Crystals of two elements and their calculated volume per atom and density

Below are calculated values of the volume per atom and density for 9 crystals of two elements, obtained with TPSS in VASP 6.6.1.

```
crystal     structure  volume per atom (Å³)  density (g/cm³)
Be2Sn    antifluorite                  16.4             4.61
In7Sn           P-6m2                  26.5             7.22
SiO2            Fd-3m                  17.2             1.93
CrSi2          P6_422                  11.6             5.16
CoAu           P4/mmm                  14.3            14.81
TbSe        rock salt                  24.6             8.02
AgPb           P4/mmm                  23.4            11.16
BaAu2          P6/mmm                  27.9            10.54
TaAs           I4_1md                  17.4            12.22
```

Across the table, the volume per atom ranges from 11.6 Å³ for CrSi2 to 27.9 Å³ for BaAu2. The volume per atom does not follow the density in any evident way here. The density equals the mean atomic mass divided by the volume per atom, which in u and Å³ gives g/cm³ after multiplication by 1.6605.